The table below lists the effective hole mass and band gap of 8 crystals of space group P3m1 that contain sulfur. All values were calculated with LDA in SIESTA 5.4.2. Before these calculations, the structures had been relaxed with another method, PBE.

```
crystal     hole mass (mₑ)  band gap (eV)
MnCd2SeS2            0.229          0.319
Zn3HgS4              0.364          0.715
CsLiS2               1.994          0.794
Pb8Te3Se4S           0.841          0.919
RbLiS2               0.904          0.929
KLiS2                0.866          0.952
Mg8Te3Se4S           0.525          1.399
MgZnSeS              0.431          1.635
```

- The largest band gap in the table belongs to MgZnSeS (1.635 eV). The smallest band gap belongs to MnCd2SeS2 (0.319 eV).
- Knowing the effective hole mass of a crystal here tells one little about its band gap.
- The values KLiS2 0.952 eV, RbLiS2 0.929 eV, CsLiS2 0.794 eV show the band gap decreasing steadily as one element is replaced by the next heavier member of its group.